Data set: surface energy and mean nearest-neighbour distance of films with (10-10) faces

For each of 12 films with (10-10) faces, the file records the surface energy and mean nearest-neighbour distance as calculated with MACE-MPA-0+D3(BJ) using MACE.

\begin{tabular}{lrrrr}
\hline
crystal & crystal structure & film & surface energy (J/m²) & mean nearest-neighbour distance (Å) \\
\hline
GaN(10-10) & wurtzite & 5.5 Å & 1.778 & 1.853 \\
ZnO(10-10) & wurtzite & 8.4 Å & 1.195 & 1.929 \\
Mg5ZnO6(10-10) & P31m & 9.9 Å & 1.697 & 1.945 \\
GaInO3(10-10) & P6\_3/mmc & 11.5 Å & 1.190 & 1.986 \\
MgZnO2(10-10) & R-3m & 3.5 Å & 1.812 & 1.998 \\
Sc2GaInO6(10-10) & P-3m1 & 5.8 Å & 1.185 & 2.011 \\
AlIn5N6(10-10) & P31m & 10.4 Å & 1.667 & 2.038 \\
InN(10-10) & wurtzite & 9.2 Å & 1.558 & 2.125 \\
GeS2(10-10) & P3\_221 & 11.5 Å & 0.207 & 2.228 \\
MgS(10-10) & P6\_3mc & 10.5 Å & 1.078 & 2.372 \\
Zn2CdSe3(10-10) & P6\_3mc & 7.1 Å & 0.431 & 2.456 \\
CdTe(10-10) & wurtzite & 16.2 Å & 0.304 & 2.808 \\
\hline
\end{tabular}

The highest surface energy in the table belongs to MgZnO2(10-10) (1.812 J/m²), and the lowest to GeS2(10-10) (0.207 J/m²). As a rule, though not without exception, a larger mean nearest-neighbour distance is accompanied by a lower surface energy in this set. MgZnO2(10-10) and ZnO(10-10) go against this tendency. The mean nearest-neighbour distance of MgZnO2(10-10) is larger (1.998 Å compared with 1.929 Å), but its surface energy, at 1.812 J/m², is higher than the 1.195 J/m² of ZnO(10-10). Of the crystals in the table, 3 contain nitrogen. Their mean surface energy is 1.668 J/m², whereas the others average 1.011 J/m².